Calculated change in volume per atom and distance to the site's neighbours for point defects in crystals that contain mercury

Below are the change in volume per atom and distance to the site's neighbours of 10 point defects in crystals that contain mercury. All values come from CHGNet 0.3.0 calculations run in the chgnet package.

| crystal | crystal structure | defect | change in volume (%) | mean distance to neighbours (Å) |
|---|---|---|---|---|
| Zn3HgS4 | P3m1 | 6.25% Br, +0.75% biaxial strain in the (0001) plane | 2.24 | 2.83 |
| ZnHgSeS | Pmm2 | 25% Cl, +3% biaxial strain in the (001) plane | 1.86 | 2.82 |
| CuAgHgSnS4 | I-4 | Mn-doped, cell of 64 atoms | 0.72 | 2.43 |
| Mg3HgSe2S2 | P3m1 | 12.5% As | 0.24 | 2.61 |
| Cd3Hg2Te3Se2 | R3m | Ag-doped, cell of 30 atoms | -0.55 | 2.82 |
| CdHg2S3 | P3m1 | Ag-doped, cell of 24 atoms | -0.65 | 2.56 |
| Zn2HgSeS2 | P3m1 | Au-doped, cell of 36 atoms | -0.87 | 2.55 |
| Cd2Hg3Te3Se2 | Cm | P-doped, cell of 30 atoms | -0.90 | 2.53 |
| CdHgS2 | Cm | 12.5% Mn, +0.8% biaxial strain in the (10-10) plane | -1.01 | 2.41 |
| ZnHgTeS | R3m | 25% As | -3.11 | 2.49 |

As a rule, the distance to the site's neighbours rises as the change in volume per atom rises, although individual crystals deviate. Mn-doped CuAgHgSnS4 is an exception to this: its change in volume per atom is larger than that of Ag-doped CdHg2S3 (0.72 % against -0.65 %), yet its distance to the site's neighbours is smaller (2.43 Å against 2.56 Å). The largest and smallest values of distance to the site's neighbours are found for Zn3HgS4 with 6.25% Br (2.83 Å) and CdHgS2 with 12.5% Mn (2.41 Å) respectively.